# Crystals of four elements: band gap and volume per atom

This file covers 8 crystals of four elements. Their band gap and volume per atom are results of calculations with r2SCAN in the unnamed code, not measured values.

\begin{tabular}{lrr}
\hline
crystal & band gap (eV) & volume per atom (Å³) \\
\hline
Th2SbPTe2 (P-4m2) & 0.00 & 28.44 \\
AlGaIn2Se6 (Cm) & 0.95 & 24.64 \\
In2CuAgS4 (I-4) & 0.44 & 22.84 \\
TiZnCu2S4 (Pmn2\_1) & 1.05 & 18.89 \\
NbSn2SbO6 (Pmm2) & 0.00 & 15.05 \\
TiCuIrW (P4mm) & 0.00 & 14.48 \\
MgZnSn2O6 (R3) & 2.73 & 11.35 \\
NbVCN (Pmm2) & 0.00 & 10.05 \\
\hline
\end{tabular}

Within the table, the volume per atom is largest for Th2SbPTe2, at 28.44 Å³, and smallest for NbVCN, at 10.05 Å³. The values of the volume per atom and of the band gap appear unrelated across these crystals.